For 8 crystals that contain tellurium, the formation energy and volume per atom were calculated with PBEsol in VASP 6.6.1, and the results are collected below.

```
crystal       structure  formation energy (eV/atom)  volume per atom (Å³)
Mg4SnTe4Se          R3m                       −0.76                  25.9
AuBiTe2            P3m1                        0.07                  35.5
Au2HgSiTe4        I-42m                       −0.03                  30.3
Mn2GaAgTe4        I-42m                       −0.06                  29.8
Hg6TeSe4S          P3m1                       −0.17                  29.3
Cd3Hg3TeS5         P3m1                       −0.33                  26.6
MgZn3Ge4Te12         Pm                       −0.10                  28.0
CaTeO3           P2_1/m                       −1.99                  15.3
```

The volume per atom and the formation energy largely go together: a larger volume per atom usually comes with a higher formation energy. Hg6TeSe4S and MgZn3Ge4Te12 provide a counterexample. The volume per atom of Hg6TeSe4S is larger (29.3 Å³ against 28.0 Å³), but the formation energy of Hg6TeSe4S is lower (−0.17 eV/atom against −0.10 eV/atom). The volume per atom ranges from 15.3 Å³ for CaTeO3 up to 35.5 Å³ for AuBiTe2.